Listed below are 8 crystals of 5 elements together with their formation energy and band gap. These values were obtained from PBEsol calculations in Quantum ESPRESSO.

| crystal | structure | formation energy (eV/atom) | band gap (eV) |
|---|---|---|---|
| SrH2CClO3 | C2/m | -1.77 | 3.61 |
| Cs2Pb2IBr2Cl3 | Fmmm | -1.44 | 1.50 |
| Sc4AlGaIn2N8 | Fmm2 | -1.12 | 1.44 |
| ScGa2In3Cu6O12 | P-31m | -1.42 | 0.61 |
| NiPdPt2Ir4Si8 | Cm | -0.73 | 0.00 |
| Ti2Ta4NbVB8 | C2/m | -0.57 | 0.00 |
| Al2GaIn3As3N3 | Cm | -0.22 | 0.00 |
| HfTiNbRuN4 | P2/m | -1.11 | 0.00 |

As a rule, though not without exceptions, the crystals with the higher formation energy are those with the smaller band gap. This does not hold for Sc4AlGaIn2N8 and ScGa2In3Cu6O12. The formation energy is -1.12 eV/atom for Sc4AlGaIn2N8 and -1.42 eV/atom for ScGa2In3Cu6O12, whereas the band gap is 1.44 eV for Sc4AlGaIn2N8 and 0.61 eV for ScGa2In3Cu6O12, so that the band gap of Sc4AlGaIn2N8 is larger. At -0.22 eV/atom, the formation energy of Al2GaIn3As3N3 is the highest in this set. That of SrH2CClO3, at -1.77 eV/atom, is the lowest.

As is usual for PBEsol, the calculated band gaps tend to be smaller than measured values.